## Crystals with the bcc structure: density and lattice parameter a

For 15 crystals with the bcc structure I ran BLYP+D3(BJ) calculations in VASP 6.6.1 to get the density and lattice parameter a. The values are in the table.

```
crystal  density (g/cm³)   a (Å)
Be                   2.2  2.3918
Fe                   8.4  2.8098
V                    6.9  2.9115
Zn                   7.4  3.0824
Pd                  11.8  3.1041
Ti                   5.2  3.1273
Mo                  10.4  3.1321
Pt                  20.7  3.1516
Ag                  10.5  3.2461
Ta                  17.1  3.2743
Au                  18.4  3.2896
Hf                  14.1  3.4761
Sb                   7.5  3.7788
La                   6.8  4.0755
Ca                   1.8  4.1974
```

I checked whether the density tracks the lattice parameter a, and in this set it does not in any clear way.